The table lists mean nearest-neighbour distance, effective electron mass and band gap for 10 crystals that contain sulfur, all calculated at the PBE level with the unnamed code.

\begin{tabular}{lrrr}
\hline
crystal & mean nearest-neighbour distance (Å) & electron mass (mₑ) & band gap (eV) \\
\hline
Pb4Te2SeS (C2) & 3.026 & 0.180 & 0.6 \\
Ge2SnTe2S (Cm) & 2.720 & 0.230 & 0.6 \\
Zr3HfS8 (Pmm2) & 2.547 & 0.194 & 0.9 \\
Na2TaNbS6 (R3) & 2.407 & 0.507 & 1.0 \\
Ag8S3O (F-43m) & 2.251 & 0.366 & 1.1 \\
SiSn3Se7S (P1) & 2.425 & 0.329 & 1.5 \\
MgZnCd2S4 (Amm2) & 2.436 & 0.187 & 1.8 \\
Mg5TeSe3S (Imm2) & 2.590 & 0.209 & 1.8 \\
Na3SI (Pm-3m) & 2.883 & 0.284 & 2.5 \\
KNaH2SeS (Pm) & 1.913 & 0.367 & 2.5 \\
\hline
\end{tabular}

Of all entries, Na2TaNbS6 has the largest effective electron mass (0.507 mₑ) and Pb4Te2SeS the smallest (0.180 mₑ). A larger mean nearest-neighbour distance tends to come with a smaller effective electron mass in this set. Not every pair fits. Na3SI has 2.883 Å for the mean nearest-neighbour distance and MgZnCd2S4 has 2.436 Å, but the effective electron mass of Na3SI (0.284 mₑ) is larger than that of MgZnCd2S4 (0.187 mₑ). A further exception: Ge2SnTe2S has the larger mean nearest-neighbour distance (2.720 Å against 2.547 Å for Zr3HfS8), but its effective electron mass (0.230 mₑ) is larger than the 0.194 mₑ of Zr3HfS8. Similar mean nearest-neighbour distance, different effective electron mass: Na2TaNbS6 has 2.407 Å and 0.507 mₑ, MgZnCd2S4 has 2.436 Å and 0.187 mₑ. The 3 crystals that contain sodium have a mean effective electron mass of 0.386 mₑ. The others average 0.242 mₑ.